**Calculated values: distance to the site's neighbours and maximum atomic spin moment of titanium-doped crystals**

The table below lists distance to the site's neighbours and maximum atomic spin moment for 13 titanium-doped crystals, calculated with PBEsol in GPAW 26.7.0.

| crystal | crystal structure | defect | mean distance to neighbours (Å) | max. spin moment of an atom (μB) |
|---|---|---|---|---|
| InCl3 | – | Ti-doped, sheet, cell of 32 atoms | 2.4039 | 0.7 |
| ScAl2InO6 | R3 | Ti-doped, cell of 40 atoms | 2.0586 | 0.7 |
| ScAlO3 | R3m | Ti-doped, cell of 35 atoms | 2.0610 | 0.7 |
| Al3As2P | Imm2 | Ti-doped, cell of 30 atoms | 2.4636 | 0.7 |
| BiSbTe3 | – | Ti-doped, sheet, cell of 20 atoms | 2.8202 | 0.6 |
| GaAlAs2 | P3m1 | Ti-doped, cell of 36 atoms | 2.4834 | 0.6 |
| GeBi2Te4 | – | Ti-doped, sheet, cell of 28 atoms | 2.8211 | 0.6 |
| InCuSe2 | I-42d | Ti-doped, cell of 32 atoms | 2.4692 | 0.6 |
| Ga2InAs3 | I-4m2 | Ti-doped, cell of 30 atoms | 2.4850 | 0.6 |
| AlInS3 | R3c | Ti-doped, cell of 30 atoms | 2.4646 | 0.6 |
| Al2CO | P-6m2 | Ti-doped, cell of 32 atoms | 2.0591 | 0.5 |
| LiGaTe2 | R3m | Ti-doped, cell of 28 atoms | 2.6590 | 0.5 |
| YVO4 | I4_1/amd | Ti-doped, cell of 36 atoms | 1.8022 | 0.1 |

I see no consistent connection between maximum atomic spin moment and distance to the site's neighbours in these data. 4 of the crystals contain oxygen. Their mean distance to the site's neighbours is 1.9952 Å, compared with 2.5633 Å for the rest. The distance to the site's neighbours of Ti-doped GeBi2Te4 is the largest in the set (2.8211 Å), and that of Ti-doped YVO4 is the smallest (1.8022 Å).